## Crystals with the rock-salt structure: density and degree of spin polarisation near the Fermi level

For 8 crystals with the rock-salt structure we computed the density and degree of spin polarisation near the Fermi level with LDA in CP2K, and the results are collected in the table.

```
crystal	density (g/cm³)	degree of spin polarisation (%)
MnAs	6.795	4.3
MnO	6.032	30.1
CrN	6.770	55.8
VS	5.123	35.6
FeO	6.475	97.8
FeTe	7.920	77.9
MnTe	6.944	28.6
VSe	6.347	81.3
```

The density spans the range from 5.123 g/cm³ for VS to 7.920 g/cm³ for FeTe. Taken side by side, the density and the degree of spin polarisation near the Fermi level of these crystals scatter without a clear pattern.